Using PBE in VASP 6.6.1, net spin moment per atom and formation energy were calculated for 17 crystals of three elements, and the table gives the results.

| crystal | net moment per atom (μB) | formation energy (eV/atom) |
|---|---|---|
| Lu3AlNi8 (P6_3/mmc) | 0.000 | -0.519 |
| CoSi3P3 (P2_1) | 0.000 | -0.333 |
| Hf10MnSn7 (P-31m) | 0.000 | -0.346 |
| NiPd2P (I-4) | 0.000 | -0.409 |
| Nb6Co16Si7 (Fm-3m) | 0.000 | -0.549 |
| Zr2NiAs2 (P6_3/mmc) | 0.000 | -1.027 |
| V2Al5Ge5 (Cmcm) | 0.000 | -0.149 |
| FeReAs (P-62m) | 0.097 | 0.149 |
| In7FeIr2 (Fmm2) | 0.215 | -0.044 |
| Al7Co4Ni3 (P3m1) | 0.327 | -0.136 |
| BiFeO3 (cubic perovskite) | 0.582 | -1.059 |
| Zr3Fe3B (Fd-3m) | 0.730 | -0.221 |
| Y3Co13Si2 (P6/mmm) | 0.807 | -0.267 |
| Mn2Al2Ga (P4/m) | 0.961 | -0.180 |
| K2Mn5Sn3 (I4/mmm) | 1.173 | 0.114 |
| Mn5Ni8Sn3 (R-3m) | 1.308 | -0.115 |
| Nd2FeO4 (I4/mmm) | 1.364 | -2.618 |

The net spin moment per atom does not follow the formation energy in any clear way across these crystals. At the top of the range, FeReAs reaches a formation energy of 0.149 eV/atom. At the bottom stands Nd2FeO4 with -2.618 eV/atom.